# Computed electron affinity and surface energy for films that contain gallium

Below, 9 films that contain gallium with their electron affinity and surface energy, each value calculated at the PBEsol level in the unnamed code.

```
crystal             crystal structure    film  electron affinity (eV)  surface energy (J/m²)
Ga2BSbAs2(11-20)                 P3m1   9.7 Å                   4.272                    0.7
AlGa4InAs2P4(010)                  Cm   5.9 Å                   5.147                    0.9
GaAlSb2(110)                    I-42d   4.3 Å                   3.827                    0.5
Ga2InAs3(100)                    Imm2  10.2 Å                   4.165                    0.6
Al2GaP3(11-20)                   P3m1   5.8 Å                   5.212                    1.0
GaIn4P5(11-20)                    R3m   6.1 Å                   4.733                    0.7
Al2Ga3InSb6(10-10)               P31m  19.7 Å                   4.023                    0.5
LuGaO3(001)                      C2/m   6.0 Å                   4.424                    1.4
Ga2O3(001)                       C2/m   5.6 Å                   5.390                    0.9
```

Electron affinity tends to follow surface energy: the entries with a higher surface energy mostly show a larger electron affinity. Compare LuGaO3(001) with Ga2O3(001): surface energy 1.4 J/m² against 0.9 J/m², so LuGaO3(001) has the higher surface energy. Its electron affinity, 4.424 eV, is still smaller than the 5.390 eV of Ga2O3(001).

Mean electron affinity: 4.041 eV for the 3 crystals that contain antimony, 4.845 eV for the remaining ones. The electron affinity of Ga2O3(001) is the largest in the set (5.390 eV), and that of GaAlSb2(110) is the smallest (3.827 eV).